This entry holds the Poisson's ratio and formation energy of 13 crystals of three elements, as calculated with MACE-MPA-0 in MACE.

```
crystal       structure  Poisson's ratio  formation energy (eV/atom)
ScIn3O6           P-3m1             0.35                       -2.11
Sc3AlN4           Pm-3m             0.20                       -1.67
TaNb3Rh12         Im-3m             0.28                       -0.54
In3Pd8Sn          P-6m2             0.41                       -0.50
Ti2RuMo2         I4/mmm             0.33                       -0.41
Co5NiSi3           Amm2             0.35                       -0.38
HfFeNi             Imma             0.31                       -0.38
Fe3CoB4              Pm             0.24                       -0.38
Ru8SiGe7             R3             0.28                       -0.33
GeSn2S3           P-3m1             0.33                       -0.32
Al8CoCu3             C2             0.34                       -0.24
NiSnSb     half-Heusler             0.41                       -0.10
Co3Bi2Te2          C2/m             0.30                       -0.03
```

The highest formation energy in the table belongs to Co3Bi2Te2 (-0.03 eV/atom), the lowest to ScIn3O6 (-2.11 eV/atom). Knowing the formation energy of a crystal here says little about its Poisson's ratio.